Listed below are 16 point defects in crystals that contain aluminium with their change in volume per atom and distance to the site's neighbours. All values were calculated with GFN1-xTB in tblite.

```
crystal      crystal structure                                                                defect  change in volume (%)  mean distance to neighbours (Å)
GaAlAs2                   P3m1  Hg-doped, −0.8% biaxial strain in the (0001) plane, cell of 36 atoms                   1.2                            2.673
Al2GaAs2P                   Cm                                                              11.1% Te                   2.3                            2.645
GaAlP2                     R3m                                                                25% Ge                   1.4                            2.522
Al2AsP                     R3m                                            Te-doped, cell of 28 atoms                   3.7                            2.643
AlGaInAs3                 P3m1                                            Hg-doped, cell of 24 atoms                   0.9                            2.625
Al7As5P2                   R3m                                                              4.76% Ge                   1.1                            2.526
AlGa4As5                   I-4                                            Sn-doped, cell of 30 atoms                   2.3                            2.617
Al4Ga2As5P                P3m1                                                                25% Hg                   1.5                            2.666
Ga3AlAs4                    Cm                                            Cd-doped, cell of 32 atoms                   2.0                            2.685
Al3Ga4SbAs6              I-4m2                                                               16.7% C                  −7.5                            2.152
Al5Ga3As8                 P3m1                                            Zn-doped, cell of 48 atoms                   0.1                            2.544
Al2GaAs3                  Imm2                                            Be-doped, cell of 30 atoms                  −2.0                            2.317
Al5GaAs6                  Pmm2                                            Sn-doped, cell of 24 atoms                   2.4                            2.586
AlGa2In2P5                  Cm                                            Mg-doped, cell of 30 atoms                  −0.6                            2.485
AlInAsP                   Pmm2                                            Ga-doped, cell of 24 atoms                   0.2                            2.462
AlGaAsP                    R3m                                            Cd-doped, cell of 28 atoms                   1.6                            2.671
```

A tendency can be seen for the change in volume per atom to be larger where the distance to the site's neighbours is larger. An exception is seen with Hg-doped GaAlAs2 and Sn-doped Al5GaAs6: Hg-doped GaAlAs2 has the larger distance to the site's neighbours (2.673 Å against 2.586 Å), yet its change in volume per atom (1.2 %) is smaller than that of Sn-doped Al5GaAs6 (2.4 %). The change in volume per atom is largest for Te-doped Al2AsP (3.7 %) and smallest for Al3Ga4SbAs6 with 16.7% C (−7.5 %).